### Band gaps in crystals that contain iodine

Listed below are 6 crystals that contain iodine with their band gaps, as computed with AM05 in VASP 6.6.1. The structures used here had been relaxed previously with a separate method, r2SCAN. Unlike the other columns, the mean atomic mass is obtained directly from the formula and not from the calculations. Compared with measurement, the band gaps from AM05 are typically too small.

```json
[
  {"crystal": "AlI3O9", "structure": "P6_3", "band gap (eV)": 3.5, "mean atomic mass (u)": 42},
  {"crystal": "AlGaI6O18", "structure": "P3", "band gap (eV)": 3.5, "mean atomic mass (u)": 44},
  {"crystal": "SnH5CI3N2", "structure": "Amm2", "band gap (eV)": 0.8, "mean atomic mass (u)": 45},
  {"crystal": "Rb2IBrO6", "structure": "R3m", "band gap (eV)": 3.4, "mean atomic mass (u)": 47},
  {"crystal": "SnAs2H5CI3", "structure": "Amm2", "band gap (eV)": 0.7, "mean atomic mass (u)": 56},
  {"crystal": "K2AgSbI6", "structure": "Fm-3m", "band gap (eV)": 0.3, "mean atomic mass (u)": 107}
]
```

The 3 crystals in the table that contain oxygen differ in mean band gap from the others: 3.5 eV compared with 0.6 eV. A higher mean atomic mass tends to accompany a smaller band gap, though not in every case. Although Rb2IBrO6 has a higher mean atomic mass than SnH5CI3N2 (47 u and 45 u), its band gap of 3.4 eV is larger than the 0.8 eV of SnH5CI3N2.